### Antimony-doped crystals and their maximum gap near the Fermi level, change in volume per atom and distance to the site's neighbours

The table below lists the maximum gap near the Fermi level, change in volume per atom and distance to the site's neighbours of 8 antimony-doped crystals. All values were calculated with PBEsol in VASP.

```
crystal   crystal structure                      defect  max. gap near the Fermi level (eV)  change in volume (%)  mean distance to neighbours (Å)
Si3GeO8                 P-4  Sb-doped, cell of 24 atoms                                 2.5                 5.309                           1.9905
Zn2SiO4               I-42d  Sb-doped, cell of 28 atoms                                 1.5                 5.022                           1.9759
MgCd3O4                Amm2  Sb-doped, cell of 32 atoms                                 0.9                 1.371                           2.1153
Si5Sn                  Imm2  Sb-doped, cell of 30 atoms                                 0.2                -0.281                           2.6069
GeSnO4               Pmn2_1  Sb-doped, cell of 24 atoms                                 0.4                 1.799                           2.0365
SiGeO4               I4_1md  Sb-doped, cell of 36 atoms                                 2.1                 4.029                           2.0321
SiC                    P3m1  Sb-doped, cell of 40 atoms                                 1.6                 2.264                           2.0665
Ge4SnTe5                 Cm  Sb-doped, cell of 30 atoms                                 0.3                -1.152                           2.8869
```

The change in volume per atom ranges from -1.152 % for Sb-doped Ge4SnTe5 to 5.309 % for Sb-doped Si3GeO8. The table shows a tendency for the change in volume per atom to decrease as the distance to the site's neighbours increases. Sb-doped Si3GeO8 and Sb-doped Zn2SiO4 run against this tendency. Sb-doped Si3GeO8 has the larger distance to the site's neighbours (1.9905 Å against 1.9759 Å), yet its change in volume per atom is larger (5.309 % against 5.022 %). A mean change in volume per atom of 0.122 % is found for the 3 crystals that contain tin. The rest of the table gives a mean of 3.599 %.